For each of 19 point defects in crystals that contain ruthenium, the table gives defect formation energy and maximum shift of a host atom. The values come from calculations with PBEsol, carried out in VASP.

```
crystal,crystal structure,defect,defect formation energy (eV),max. shift of a host atom (Å)
RuSi,CsCl type,"C interstitial, cell of 33 atoms",3.78,0.33
IrRu,P4/mmm,"H interstitial, cell of 33 atoms",0.28,0.05
RuB2,Pmmn,"B interstitial, cell of 25 atoms",3.30,0.14
IrRuW2O8,Cmm2,"Ir-on-W antisite (site 2 of 2), cell of 24 atoms",3.45,0.12
PdRuSi4,R-3m,"Si-on-Pd antisite, cell of 24 atoms",1.54,0.07
Ru3Sb,Cu3Au type,"Sb-on-Ru antisite, cell of 32 atoms",0.32,0.18
GaRu,P4/mmm,"Ga vacancy, −1.5% biaxial strain in the (001) plane, cell of 31 atoms",3.23,0.06
RuO2,P4_2/mnm,"H interstitial, cell of 25 atoms",-0.22,0.27
Ru,hcp,"H interstitial, cell of 37 atoms",0.15,0.04
Ti5NbRu6,I4/mmm,"Ti vacancy (site 2 of 3), cell of 23 atoms",3.55,0.11
RuRe,R-3m,"Re-on-Ru antisite, cell of 32 atoms",0.05,0.01
RuTe2,Pa-3,"Ru vacancy, cell of 23 atoms",1.21,0.04
RuAs2,Pnnm,"O interstitial, cell of 25 atoms",0.44,0.28
YRu2Si2,I4/mmm,"Ru interstitial, cell of 26 atoms",2.86,0.62
Ta2NbRu3,P4/mmm,"Ta vacancy, cell of 23 atoms",1.97,0.12
TaRu3,Cu3Au type,"Ru vacancy, cell of 31 atoms",2.35,0.03
Al2NiRu,P4/mmm,"Ni vacancy, −3% biaxial strain in the (001) plane, cell of 31 atoms",1.35,0.05
Al2Ru,I4/mmm,"H interstitial, cell of 28 atoms",0.78,0.21
Al4CuRu,R-3m,"H interstitial, cell of 25 atoms",-0.10,0.10
```

The data give no consistent trend of defect formation energy with maximum shift of a host atom. Of all entries, the Ru interstitial in YRu2Si2 has the largest maximum shift of a host atom, 0.62 Å, and the Re-on-Ru antisite in RuRe the smallest maximum shift of a host atom, 0.01 Å. Splitting the table into the 3 crystals that contain silicon and the rest gives a mean maximum shift of a host atom of 0.34 Å for the first group and 0.11 Å for the second.

The energies listed are for neutral defects, with the pure elements as the reservoir for exchanged atoms.